**The maximum atomic spin moment and distance to the site's neighbours of point defects in crystals that contain oxygen**

We calculated the maximum atomic spin moment and distance to the site's neighbours of 15 point defects in crystals that contain oxygen with PBE in Quantum ESPRESSO 7.5. The table reports the results.

```
crystal    crystal structure                                        defect  max. spin moment of an atom (μB)  mean distance to neighbours (Å)
HfTiO4                    Cm                                       6.25% N                              0.60                             2.12
ZrMnO3                   R3c                    Fe-doped, cell of 40 atoms                              3.95                             2.17
LuTaO4                  C2/c                    Sr-doped, cell of 24 atoms                              0.07                             2.50
HfGeO4                I4_1/a                                        25% Al                              0.11                             1.82
MgSeO                     R3                     N-doped, cell of 24 atoms                              0.19                             2.04
HfGe2SnO8                I-4                    Ga-doped, cell of 48 atoms                              0.09                             1.89
TiGeO4               P-42_1m                    Nb-doped, cell of 24 atoms                              0.19                             2.01
MnZn5O6                 P3m1                                      6.67% Ga                              3.92                             1.91
MgAl2O4                  R3m                     N-doped, cell of 28 atoms                              0.55                             2.00
MgZnO2                  P3m1                     P-doped, cell of 36 atoms                              0.30                             2.36
CaCo4O8                 R-3m                     P-doped, cell of 26 atoms                              0.37                             2.23
BaO2                  I4/mmm                                      6.25% Cl                              0.21                             3.08
ZrO2                  rutile  25% F, +1% biaxial strain in the (001) plane                              0.23                             2.23
AlIn3O6                   R3                    Hg-doped, cell of 40 atoms                              0.12                             2.35
BaTiO3                  Amm2                                      5.56% Cl                              0.24                             2.42
```

Within this set, knowing the maximum atomic spin moment of a crystal says little about its distance to the site's neighbours. Among these crystals, BaO2 with 6.25% Cl reaches the largest distance to the site's neighbours. The crystal with the smallest distance to the site's neighbours is HfGeO4 with 25% Al.